**Computed band gaps for a set of crystals of space group Pnma**

In this example, 11 crystals of space group Pnma are compared. Their band gaps were calculated with PBEsol, using FLEUR MaX-R8.1. The crystal structures used here had been relaxed beforehand with a different method, r2SCAN. The mean atomic mass in the table is not a result of the calculations. It follows directly from the formula.

```json
[
  {"crystal": "NaZnF3", "mean atomic mass (u)": 29, "band gap (eV)": 3.82},
  {"crystal": "W3C", "mean atomic mass (u)": 141, "band gap (eV)": 0.00},
  {"crystal": "GaIr", "mean atomic mass (u)": 131, "band gap (eV)": 0.00},
  {"crystal": "YGaO3", "mean atomic mass (u)": 41, "band gap (eV)": 3.96},
  {"crystal": "Ba2CdS3", "mean atomic mass (u)": 81, "band gap (eV)": 2.03},
  {"crystal": "CaF2", "mean atomic mass (u)": 26, "band gap (eV)": 7.58},
  {"crystal": "Al2Os", "mean atomic mass (u)": 81, "band gap (eV)": 0.00},
  {"crystal": "BiBrO", "mean atomic mass (u)": 102, "band gap (eV)": 2.65},
  {"crystal": "Ba2CdO3", "mean atomic mass (u)": 73, "band gap (eV)": 1.86},
  {"crystal": "TiNiGe", "mean atomic mass (u)": 60, "band gap (eV)": 0.00},
  {"crystal": "PdGe", "mean atomic mass (u)": 90, "band gap (eV)": 0.00}
]
```

When the crystals are compared in pairs, the one with the higher mean atomic mass usually has the smaller band gap. An exception to this tendency is formed by BiBrO and TiNiGe. The mean atomic mass of BiBrO is higher (102 u against 60 u), yet its band gap (2.65 eV) is larger than that of TiNiGe (0.00 eV).